Crystals of three elements: minimum direct gap, volume per atom and density

This page lists the minimum direct gap, volume per atom and density of 20 crystals of three elements. I calculated all values with TM in VASP 6.6.1.

```
crystal   structure  minimum direct gap (eV)  volume per atom (Å³)  density (g/cm³)
Si3GeO8        Cmmm                      4.1                  8.25            4.781
B2PN          P-4m2                      0.4                  8.60            3.214
ScAl2N3        Immm                      2.3                  9.41            4.145
ScGa2N3        Immm                      1.7                 10.23            6.127
VAlO4          Cmcm                      3.2                 10.73            3.662
MgWO4          P2/c                      3.4                 10.96            6.872
TiSnO4       I4_1md                      1.8                 11.45            5.575
Si2N2O       Cmc2_1                      5.1                 11.83            2.813
ScGa5N6        P3m1                      2.0                 12.00            5.507
B2AsP         P-4m2                      1.2                 12.44            4.254
ScVO4          Cmcm                      3.1                 13.03            3.395
In2Ge2O7       C2/m                      2.1                 13.09            5.615
Sr3Ga2O6     I4/mmm                      1.9                 13.73            5.478
Pb2Bi2O7      Fd-3m                      2.0                 14.86            9.593
Ba2SnO4      I4/mmm                      3.2                 16.50            6.576
Ba2SrO3        Cmcm                      2.5                 19.20            5.913
Zn3CdSe4      P-4m2                      1.2                 23.86            5.432
InAgS2        I-42d                      0.5                 24.27            4.906
LaNbS4       I4_1/a                      1.4                 24.58            4.054
Rb2SnCl6      Fm-3m                      2.7                 27.52            3.367
```

Volume per atom does not follow minimum direct gap in any obvious way in these data.